# The surface energy and mean nearest-neighbour distance of films with (100) faces that contain carbon

The table below lists the surface energy and mean nearest-neighbour distance of 7 films with (100) faces that contain carbon, all calculated with PET-OMAD-S in UPET.

<table>
<tr><th>crystal</th><th>crystal structure</th><th>film</th><th>surface energy (J/m²)</th><th>mean nearest-neighbour distance (Å)</th></tr>
<tr><td>Si2CN4(100)</td><td>Aea2</td><td>13.8 Å</td><td>1.3</td><td>1.487</td></tr>
<tr><td>Si3GeC2(100)</td><td>Imm2</td><td>9.6 Å</td><td>1.6</td><td>1.950</td></tr>
<tr><td>Si2GeSnC2(100)</td><td>I-4m2</td><td>7.0 Å</td><td>1.4</td><td>2.003</td></tr>
<tr><td>VMoC(100)</td><td>I-4m2</td><td>6.2 Å</td><td>2.3</td><td>2.012</td></tr>
<tr><td>Hf5C2N3(100)</td><td>R-3m</td><td>11.1 Å</td><td>3.7</td><td>2.161</td></tr>
<tr><td>HfNb2C3(100)</td><td>C2/m</td><td>4.8 Å</td><td>3.5</td><td>2.168</td></tr>
<tr><td>Hf4CN2(100)</td><td>I-4m2</td><td>4.5 Å</td><td>1.7</td><td>2.192</td></tr>
</table>

The surface energy ranges from 1.3 J/m² for Si2CN4(100) up to 3.7 J/m² for Hf5C2N3(100). The data suggest that the surface energy tends to increase with the mean nearest-neighbour distance, even if not every crystal follows this.

Hf4CN2(100) and Hf5C2N3(100) are a case where the tendency fails, since Hf4CN2(100) has the larger mean nearest-neighbour distance (2.192 Å compared with 2.161 Å) but a surface energy that is lower (1.7 J/m² compared with 3.7 J/m²). Although the mean nearest-neighbour distance of HfNb2C3(100) (2.168 Å) is very close to that of Hf4CN2(100) (2.192 Å), the surface energy is quite different: 3.5 J/m² against 1.7 J/m².